### Table of lattice parameter a, formation energy, band gap and density for crystals with the spinel structure

For 12 crystals with the spinel structure, we calculated the lattice parameter a, formation energy, band gap and density with r2SCAN, using VASP 6.6.1, and collect the results in the following table.

```
crystal	a (Å)	formation energy (eV/atom)	band gap (eV)	density (g/cm³)
Li2MoO4	8.3974	-2.36	4.3	3.9
Y2CdS4	11.2498	-1.97	1.6	3.9
CaY2Se4	11.9857	-2.19	2.6	4.1
TiFe2O4	8.4527	-2.19	0.0	4.9
CaCo2Se4	10.6455	-0.65	1.0	5.2
Zr2SiN4	8.7142	-1.37	0.0	5.4
TiCu2O4	8.3772	-1.73	0.0	5.4
ZnIn2Se4	11.1759	-0.71	0.7	5.8
MgIn2O4	8.9517	-2.17	2.6	5.9
Co2NiSe4	9.8224	-0.38	0.0	6.9
CuRh2Se4	10.3078	-0.48	0.0	7.1
LiAu2F4	9.2429	-1.23	0.0	8.0
```

The formation energy is highest for Co2NiSe4 (−0.38 eV/atom) and lowest for Li2MoO4 (−2.36 eV/atom). In most cases, a higher formation energy goes together with a higher density.

CaCo2Se4 is an exception to this trend: its formation energy is higher than that of MgIn2O4 (−0.65 eV/atom against −2.17 eV/atom), yet its density is lower (5.2 g/cm³ against 5.9 g/cm³). Averaged over the 4 crystals that contain oxygen, the formation energy is −2.11 eV/atom. For the others, the mean is −1.12 eV/atom. The formation energy hardly distinguishes CaY2Se4 (−2.19 eV/atom) from MgIn2O4 (−2.17 eV/atom), but the density does: 4.1 g/cm³ against 5.9 g/cm³.